**A comparison of Fermi velocity and density of states near the Fermi level across crystals of three elements**

For this report I calculated the Fermi velocity and density of states near the Fermi level of 17 crystals of three elements, using vdW-DF in SIESTA, and the results are gathered in the table below.

```
crystal  structure  mean Fermi velocity (×10⁵ m/s)  DOS within 0.2 eV of the Fermi level (states/eV per atom)
ZrNbN2        P3m1                           2.768                                                       0.74
LiLaAg       P-6m2                           3.136                                                       0.97
LaNiAg       P-6m2                           3.432                                                       0.72
LaZnAg       P-6m2                           3.880                                                       0.81
TiTaW2        Pmmm                           4.256                                                       1.31
LaAgAu       P-6m2                           4.266                                                       0.85
LaCuAg       P-6m2                           4.642                                                       0.75
TaVW2         Pmmm                           4.714                                                       0.97
HfTaC2       P-4m2                           5.736                                                       0.35
LiMgH2      P4/mmm                           6.141                                                       0.23
ZrNbC2      P4/mmm                           6.405                                                       0.33
HfNbC2      P4/mmm                           6.724                                                       0.32
HfTiN2      P4/mmm                           6.860                                                       0.44
TaW2Mo        Pmmm                           7.285                                                       0.43
TaW2Mo       F-43m                           7.468                                                       0.45
LiIn2Ir    Heusler                           8.043                                                       0.43
Al2CuAg         Cm                          10.260                                                       0.33
```

Of the crystals in the table, Al2CuAg has the highest Fermi velocity (10.260 ×10⁵ m/s) and ZrNbN2 has the lowest Fermi velocity (2.768 ×10⁵ m/s). In most cases a higher Fermi velocity goes with a lower density of states near the Fermi level. LiIn2Ir and LiMgH2 are a case where the tendency fails, since LiIn2Ir has the higher Fermi velocity (8.043 ×10⁵ m/s compared with 6.141 ×10⁵ m/s) but a density of states near the Fermi level that is higher (0.43 states/eV per atom compared with 0.23 states/eV per atom).